For 17 crystals that contain silicon, the volume per atom, formation energy and density were calculated with PBEsol using VASP 6.6.1. The results are collected in the following table.

| crystal | structure | volume per atom (Å³) | formation energy (eV/atom) | density (g/cm³) |
|---|---|---|---|---|
| SiPbAs2 | R3m | 26.79 | 0.2706 | 5.97 |
| La2ZnSi2Pb | Imm2 | 23.77 | −0.5204 | 7.06 |
| SiGe9 | R3m | 22.46 | 0.0085 | 5.04 |
| CaSiP2 | I-42d | 20.96 | −0.6879 | 2.58 |
| Zn2Ag4Si2S7O | P1 | 19.61 | −0.6158 | 4.55 |
| CuAgSi4P6 | Cm | 18.40 | −0.1720 | 3.53 |
| SiGe3C | R3m | 17.76 | 0.4637 | 4.82 |
| Si2SnC | P31m | 17.21 | 0.3240 | 4.51 |
| TlIr2Si2 | P-3m1 | 16.81 | −0.0382 | 12.74 |
| Ta5Si3 | I4/mcm | 15.63 | −0.6656 | 13.13 |
| Ti3TaZn2Si2 | Fmm2 | 14.59 | −0.3911 | 7.28 |
| Mo3Si | Pm-3n | 14.37 | −0.3701 | 9.13 |
| CoPtRuSi6 | P-3m1 | 14.35 | −0.4797 | 6.73 |
| Ti3WSi4 | Pmmm | 14.18 | −0.4572 | 6.44 |
| ScCoSi | Pnma | 14.17 | −0.9072 | 5.15 |
| V2NiSi6 | Immm | 14.01 | −0.3025 | 4.33 |
| Cr2Co2SiGe | P-3m1 | 11.45 | −0.2431 | 7.80 |

Knowledge of the formation energy of a crystal in this table gives little indication of its volume per atom. For the rest of the table the mean formation energy is −0.3581 eV/atom, whereas for the 3 crystals that contain germanium it is 0.0764 eV/atom. Among the entries, SiGe3C has the highest formation energy, at 0.4637 eV/atom, and ScCoSi has the lowest formation energy, at −0.9072 eV/atom.